Crystals that contain magnesium: minimum optical phonon frequency, formation energy, volume per atom and band gap

The table lists the minimum optical phonon frequency, formation energy, volume per atom and band gap of 9 crystals that contain magnesium, calculated with PBEsol in the unnamed code.

| crystal | min. optical phonon at Γ (cm⁻¹) | formation energy (eV/atom) | volume per atom (Å³) | band gap (eV) |
|---|---|---|---|---|
| Sr2MgB2O6 (C2/m) | 105 | -2.881 | 11.191 | 4.687 |
| MgMoO4 (I4_1/a) | 117 | -2.278 | 10.816 | 2.386 |
| Mg2TeSe (I-42d) | 59 | -1.011 | 29.535 | 2.254 |
| Mg5Te4S (I-4m2) | 38 | -0.920 | 30.818 | 2.140 |
| Mg2AlAgTe4 (I-42m) | 37 | -0.555 | 31.588 | 1.663 |
| Mg2GeSnS6 (R3) | 89 | -0.754 | 19.799 | 1.075 |
| MgZrSeC (P3m1) | 98 | -0.162 | 21.478 | 0.913 |
| LaMg2NbO6 (Fm-3m) | -297 | -2.118 | 15.222 | 0.256 |
| Mg2SnTe3 (Immm) | 55 | -0.629 | 27.763 | 0.000 |

The volume per atom tends to be larger where the formation energy is higher. MgZrSeC and Mg5Te4S go against this. MgZrSeC has the higher formation energy (-0.162 eV/atom against -0.920 eV/atom), yet its volume per atom is smaller: 21.478 Å³ against 30.818 Å³. Mg2GeSnS6 and Mg2TeSe also depart from the tendency: the formation energy of Mg2GeSnS6, -0.754 eV/atom, is higher than that of Mg2TeSe, -1.011 eV/atom, but the volume per atom of Mg2GeSnS6, 19.799 Å³, is smaller than that of Mg2TeSe, 29.535 Å³.

Negative entries in the phonon table denote imaginary frequencies. Their presence shows that the structure is not stable in this form. Whether each of these crystals can actually be made is not established by the calculations, and some are known only on paper.